## Poisson's ratio, elastic constant C11, bulk modulus and minimum optical phonon frequency of crystals that contain thallium

The following 15 crystals that contain thallium were calculated with PET-OMat-S in UPET, and the table reports their Poisson's ratio, elastic constant C11, bulk modulus and minimum optical phonon frequency.

| crystal | structure | Poisson's ratio | C11 (GPa) | bulk modulus (GPa) | min. optical phonon at Γ (cm⁻¹) |
|---|---|---|---|---|---|
| Cr4GaTlC2 | P-6m2 | 0.24 | 231.1 | 129.81 | 52.51 |
| LuTlTe2 | R-3m | 0.25 | 56.4 | 31.24 | 37.08 |
| LaTlSe2 | R-3m | 0.27 | 62.0 | 34.08 | 38.34 |
| Cs2TlNiF6 | Fm-3m | 0.29 | 86.4 | 47.67 | 65.87 |
| CaTlF3 | cubic perovskite | 0.30 | 101.0 | 50.16 | -39.05 |
| TlGeI3 | cubic perovskite | 0.30 | 44.1 | 21.35 | -86.22 |
| MgScTlAg | F-43m | 0.31 | 79.1 | 60.86 | 73.98 |
| Tl2MoO6 | P-31m | 0.33 | 236.1 | 145.05 | 26.47 |
| TaTlPt | half-Heusler | 0.34 | 204.4 | 145.83 | 127.73 |
| Ti3V3Tl2C2 | P-4m2 | 0.34 | 236.3 | 150.39 | 86.15 |
| MgTiTlAg | F-43m | 0.35 | 83.9 | 71.00 | 83.64 |
| TlFeAg2S4 | I-4 | 0.37 | 63.5 | 51.15 | 41.60 |
| MgHfTlAg | F-43m | 0.37 | 88.1 | 74.76 | 84.95 |
| LiTlCuAu | F-43m | 0.38 | 72.4 | 65.03 | 73.40 |
| ScTlAg2S4 | I-4 | 0.41 | 57.6 | 50.88 | 26.97 |

Taken as a whole, the entries with a higher bulk modulus also show a higher minimum optical phonon frequency in most cases. Tl2MoO6 and Cs2TlNiF6 run counter to this tendency. Tl2MoO6 has the higher bulk modulus of the two, 145.05 GPa against 47.67 GPa, but a lower minimum optical phonon frequency, 26.47 cm⁻¹ against 65.87 cm⁻¹. Likewise, Cr4GaTlC2 has a higher bulk modulus than MgScTlAg (129.81 GPa and 60.86 GPa, respectively), but a lower minimum optical phonon frequency (52.51 cm⁻¹ and 73.98 cm⁻¹). For Tl2MoO6 the bulk modulus is 145.05 GPa and the minimum optical phonon frequency 26.47 cm⁻¹. For TaTlPt the values are 145.83 GPa and 127.73 cm⁻¹, so only the minimum optical phonon frequency differs appreciably. In the table of phonon frequencies, negative values denote imaginary frequencies. Where these appear, the structure is not stable in the form given.